The following table contains calculated density and volume per atom for 17 crystals that contain oxygen. The calculations used HSE06 as implemented in VASP 6.6.1. The mean atomic mass given in the table derives from the formula alone.

```
crystal         structure  mean atomic mass (u)  density (g/cm³)  volume per atom (Å³)
MgO             rock salt                    20             3.62                   9.2
PbO                P4/nmm                   112             9.16                  20.2
SiO2                I-42d                    20             2.22                  15.0
Li2O         antifluorite                    10             2.10                   7.9
KTaO3    cubic perovskite                    54             7.02                  12.7
MgO               WC type                    20             3.49                   9.6
MgO2                 R-3m                    19             3.15                   9.9
MgHgO2              P-4m2                    64             7.38                  14.5
H4CN2O            P-42_1m                     8             1.37                   9.1
NiO           zinc blende                    37             5.64                  11.0
GdO               WC type                    87             9.42                  15.3
SnO             CsCl type                    67             7.55                  14.8
SrO              P6_3/mmc                    52             4.24                  20.3
MnO               WC type                    35             5.32                  11.1
Sr2SeO             P4/mmm                    68             4.49                  25.0
CeO2             fluorite                    57             7.28                  13.1
ZnO             CsCl type                    41             7.26                   9.3
```

The density is highest for GdO, at 9.42 g/cm³, and lowest for H4CN2O, at 1.37 g/cm³. The table shows a tendency for the mean atomic mass to rise with the density. Although ZnO has a higher density than Sr2SeO (7.26 g/cm³ and 4.49 g/cm³), its mean atomic mass of 41 u is lower than the 68 u of Sr2SeO. For Sr2SeO, the heavier atoms are more than offset by a larger volume per atom, 25.0 Å³ compared with 9.3 Å³ for ZnO, and Sr2SeO is consequently less dense than ZnO.